# Crystals of space group Cmc2_1 compared by band gaps

For 12 crystals of space group Cmc2_1, the table gives the band gaps as calculated with PBEsol in SIESTA. The structures come from an earlier relaxation with r2SCAN. The column of mean atomic mass needs no calculation. We read it off the formula.

```
crystal,band gap (eV),mean atomic mass (u)
ZrTa3Si4,0.0,93.3
ZrW3Si4,0.0,94.4
BaNiF4,0.6,45.3
Cs2Te3,0.5,129.7
ZrHf3Si4,0.0,92.4
Cs2Se3,0.7,100.5
ZrTi3Si4,0.0,43.4
Zr2NiPtSi4,0.0,68.6
AlGa2N3,2.7,34.7
Cd3TeSe2,0.3,103.8
BaZnF4,4.9,46.5
Ba2YInSe5,1.2,97.0
```

If we take the 3 crystals that contain barium, their band gap averages 2.2 eV. The rest average 0.5 eV. We see no clear link between the band gap and the mean atomic mass here.